Minimum direct gaps results for crystals that contain silicon

For 10 crystals that contain silicon, the minimum direct gaps were calculated at the LAK level in VASP. The results are tabulated below. All calculations used structures previously relaxed at the r2SCAN level. The mean atomic mass column was taken from the formula, not from the calculations.

```
crystal	structure	mean atomic mass (u)	minimum direct gap (eV)
SiO2	Cc	20	5.979
Si5GeN8	Pm	23	5.176
TiSiO4	I-4m2	23	2.995
ZnAl2SiN4	Pm	25	3.370
ZrSiGe2O8	Cmmm	33	3.197
CrSi2	P6_222	36	0.968
SiGe5P8	Pm	46	0.352
Si3Ge5	Pmm2	56	1.183
Si3Ge2PbC2	Pm	58	0.344
Ru2SiGe	P2_1	76	0.428
```

The minimum direct gap was largest for SiO2 (5.979 eV) and smallest for Si3Ge2PbC2 (0.344 eV). As a rule, where the minimum direct gap was larger, the mean atomic mass was lower. ZnAl2SiN4 and TiSiO4 went against this trend. ZnAl2SiN4 had the larger minimum direct gap of the two (3.370 eV against 2.995 eV), yet its mean atomic mass was higher: 25 u against 23 u. The 3 crystals that contain oxygen had a mean minimum direct gap of 4.057 eV, the others one of 1.689 eV.